Here the distance to the site's neighbours and density of states near the Fermi level of 8 point defects in crystals that contain germanium are shown. Each value was calculated in the unnamed code, with PBE as the method.

```
crystal,crystal structure,defect,mean distance to neighbours (Å),DOS within 0.4 eV of the Fermi level (states/eV per atom)
Si6GeC5,Cm,16.7% Ga,1.9972,0.089
Si2GeC,P6_3mc,"B-doped, cell of 32 atoms",2.0634,0.154
Si3Ge5Sn2,R3m,"Sb-doped, cell of 30 atoms",2.7169,0.160
WMoSi2Ge2,Cmmm,"Al-doped, cell of 36 atoms",2.6836,0.209
SiGe5Sn4,Imm2,25% Sb,2.6912,0.262
Pd4Pt2Si2Ge,Amm2,"Fe-doped, cell of 36 atoms",2.4175,0.290
Y2Al2SiGe,C2/m,16.7% As,2.8963,0.295
TiNbGe4,Amm2,"Sc-doped, cell of 30 atoms",2.8388,0.485
```

As a rule, crystals with a larger distance to the site's neighbours are seen to have a higher density of states near the Fermi level as well, although there are exceptions. The trend does not hold everywhere. Compared with Fe-doped Pd4Pt2Si2Ge, Sb-doped Si3Ge5Sn2 has a larger distance to the site's neighbours (2.7169 Å against 2.4175 Å), but its density of states near the Fermi level is lower (0.160 states/eV per atom against 0.290 states/eV per atom).